### Calculated density and lattice parameter a of crystals of the CsCl type

The table below gives the density and lattice parameter a of 18 crystals of the CsCl type, as calculated with PBEsol+D3 in GPAW. No calculation was needed for the mean atomic mass, since it follows from the formula.

<table>
<tr><th>crystal</th><th>density (g/cm³)</th><th>a (Å)</th><th>mean atomic mass (u)</th></tr>
<tr><td>MnRh</td><td>9.98</td><td>2.9723</td><td>78.9</td></tr>
<tr><td>AlRu</td><td>8.23</td><td>2.9558</td><td>64.0</td></tr>
<tr><td>TiNi</td><td>6.94</td><td>2.9434</td><td>53.3</td></tr>
<tr><td>TiCo</td><td>7.21</td><td>2.9086</td><td>53.4</td></tr>
<tr><td>TiAl</td><td>4.07</td><td>3.1258</td><td>37.4</td></tr>
<tr><td>AlAu</td><td>11.83</td><td>3.1563</td><td>112.0</td></tr>
<tr><td>InRh</td><td>11.36</td><td>3.1697</td><td>108.9</td></tr>
<tr><td>RuSi</td><td>8.83</td><td>2.8954</td><td>64.6</td></tr>
<tr><td>AlNi</td><td>6.20</td><td>2.8417</td><td>42.8</td></tr>
<tr><td>AlCu</td><td>5.96</td><td>2.9319</td><td>45.3</td></tr>
<tr><td>InPd</td><td>10.99</td><td>3.2211</td><td>110.6</td></tr>
<tr><td>AlIr</td><td>13.95</td><td>2.9662</td><td>109.6</td></tr>
<tr><td>NbRu</td><td>10.69</td><td>3.1123</td><td>97.0</td></tr>
<tr><td>TiRh</td><td>8.85</td><td>3.0467</td><td>75.4</td></tr>
<tr><td>TiPd</td><td>8.58</td><td>3.1024</td><td>77.1</td></tr>
<tr><td>RbAu</td><td>7.80</td><td>3.9176</td><td>141.2</td></tr>
<tr><td>AlPt</td><td>13.17</td><td>3.0364</td><td>111.0</td></tr>
<tr><td>TaRu</td><td>15.43</td><td>3.1193</td><td>141.0</td></tr>
</table>

Of all crystals listed, RbAu has the largest lattice parameter a, at 3.9176 Å, and AlNi the smallest, at 2.8417 Å. Where the mean atomic mass is higher, the lattice parameter a is mostly larger too. Against this tendency, AlIr has a higher mean atomic mass than TiAl (109.6 u against 37.4 u) and still a smaller lattice parameter a (2.9662 Å against 3.1258 Å). Although their mean atomic masses are nearly the same, 141.2 u for RbAu and 141.0 u for TaRu, the two differ clearly in lattice parameter a: 3.9176 Å for RbAu, 3.1193 Å for TaRu.